# Computed maximum atomic spin moment and Fermi velocity across crystals that contain chromium

The table lists maximum atomic spin moment and Fermi velocity for 14 crystals that contain chromium, calculated with PBEsol in SIESTA. Unlike the other values, the mean atomic mass follows directly from the formula.

```
crystal    structure  max. spin moment of an atom (μB)  mean Fermi velocity (×10⁵ m/s)  mean atomic mass (u)
CrB2          P6/mmm                             0.786                            2.65                    25
MgCrO2        P4/mmm                             2.156                            2.76                    27
TiCrN2          R-3m                             2.113                            5.22                    32
CrN        rock salt                             2.148                            2.34                    33
TiCrSiN          R3m                             0.316                            2.16                    35
CrMoCN          P3m1                             0.923                            2.23                    43
ZnCr2Ni       P4/mmm                             2.127                            2.23                    57
Cr2SbCl         R-3m                             3.849                            3.31                    65
CrAlRu2      Heusler                             1.309                            1.82                    70
CrRu2Si      Heusler                             2.172                            1.34                    71
CrInCuRu        P4mm                             3.005                            2.24                    83
CrCuTe2        P-4m2                             3.495                            4.18                    93
Zr2HfCr         Pmmm                             2.561                            3.24                   103
CrAu3     Cu3Au type                             3.814                            5.40                   161
```

Of all entries, TiCrSiN shows the smallest maximum atomic spin moment, 0.316 μB, and Cr2SbCl the largest maximum atomic spin moment, 3.849 μB. As a rule, where the mean atomic mass is higher, the maximum atomic spin moment is larger too. Exceptions exist, among them CrMoCN and MgCrO2. The mean atomic mass of CrMoCN is higher (43 u versus 27 u), while its maximum atomic spin moment is smaller (0.923 μB versus 2.156 μB). Splitting the table gives a mean maximum atomic spin moment of 1.375 μB for the 4 crystals that contain nitrogen and 2.527 μB for the rest.